### Computed density of states near the Fermi level, outward shift of the neighbours and defect formation energy of selected point defects in crystals that contain niobium

Table contents: density of states near the Fermi level, outward shift of the neighbours and defect formation energy of 13 point defects in crystals that contain niobium, from PBE+D3(BJ) calculations performed with VASP.

```
crystal	crystal structure	defect	DOS within 0.4 eV of the Fermi level (states/eV per atom)	mean outward shift of neighbours (Å)	defect formation energy (eV)
NbTeSe	P-6m2	Nb vacancy (next to 6 Te), cell of 23 atoms	0.621	-0.01	2.345
NbWSeS3	P3m1	Se-on-W antisite, cell of 24 atoms	0.505	0.10	4.974
NbAs2	I4/mmm	As-on-Nb antisite, cell of 27 atoms	0.441	0.06	4.264
NbW3Se8	Pmm2	Se-on-W antisite (site 1 of 3), cell of 24 atoms	0.436	0.10	4.425
Hf3NbS8	P2/m	Hf vacancy (site 1 of 3), cell of 23 atoms	0.556	0.00	8.810
Ta3NbS8	C2/m	S vacancy (site 1 of 4), cell of 23 atoms	0.458	-0.05	3.406
HfNbS4	P-3m1	S vacancy (next to 3 Hf), cell of 23 atoms	0.518	0.01	3.990
Nb2WMoSe8	Pmm2	Se vacancy (next to 2 Mo and 1 Nb), cell of 23 atoms	0.470	-0.10	3.021
NbW3SeS7	P3m1	S vacancy (site 5 of 7), cell of 35 atoms	0.211	-0.02	3.631
NbMo3S8	Pmm2	S vacancy (site 4 of 4), cell of 23 atoms	0.333	-0.02	3.451
NbSnSe2S2	P3m1	S-on-Sn antisite, cell of 24 atoms	0.339	-0.09	1.982
NbMoS4	Pmma	Nb vacancy, cell of 23 atoms	0.568	0.03	6.712
NbW2MoSe8	Pmm2	Se vacancy (next to 2 Nb and 1 W), cell of 23 atoms	0.194	-0.11	2.714
```

A larger outward shift of the neighbours is mostly accompanied by a higher defect formation energy. The Nb vacancy in NbTeSe deviates from this trend: its outward shift of the neighbours (-0.01 Å) exceeds that of the S vacancy in Ta3NbS8 (-0.05 Å), yet its defect formation energy (2.345 eV) is lower than that of the S vacancy in Ta3NbS8 (3.406 eV). All defects are neutral, and their energies refer to exchange of atoms with the pure elements.